This table contains 21 crystals of space group R-3m. Their volume per atom and Fermi velocity were not taken from experiment but calculated with LDA in Quantum ESPRESSO. Unlike the other columns, the mean atomic mass is determined by the composition alone and does not come from the calculations.

| crystal | mean atomic mass (u) | volume per atom (Å³) | mean Fermi velocity (×10⁵ m/s) |
|---|---|---|---|
| TaS2 | 81.7 | 18.5 | 5.50 |
| TiMo | 71.9 | 15.3 | 4.39 |
| Hf2BC | 95.0 | 12.7 | 5.97 |
| AgSbTe2 | 121.2 | 26.3 | 8.10 |
| AuPd | 151.7 | 15.3 | 5.14 |
| ZnAu3 | 164.1 | 15.8 | 10.37 |
| AlRu | 64.0 | 13.5 | 4.42 |
| AlPt | 111.0 | 14.3 | 9.91 |
| ZrVN2 | 42.5 | 9.9 | 4.62 |
| Cu | 63.5 | 10.9 | 10.37 |
| AuPt | 196.0 | 15.5 | 6.47 |
| AlSbN2 | 44.2 | 11.4 | 5.36 |
| Mo2N | 68.6 | 11.5 | 4.21 |
| Ti2CN | 30.4 | 9.4 | 6.21 |
| NiPd | 82.6 | 12.4 | 2.99 |
| Au2BrCl | 127.3 | 20.2 | 4.35 |
| ZrTaSi2 | 82.1 | 17.4 | 4.30 |
| FeNi | 57.3 | 10.3 | 3.36 |
| TaSe2 | 113.0 | 20.9 | 5.52 |
| NiRu | 79.9 | 11.7 | 3.87 |
| ZrHfN2 | 74.4 | 11.4 | 8.92 |

The Fermi velocity and the mean atomic mass appear to be unrelated for the crystals listed here. When the table is divided into the 3 crystals that contain nickel and the rest, mean values of the Fermi velocity of 3.41 ×10⁵ m/s and 6.34 ×10⁵ m/s are found.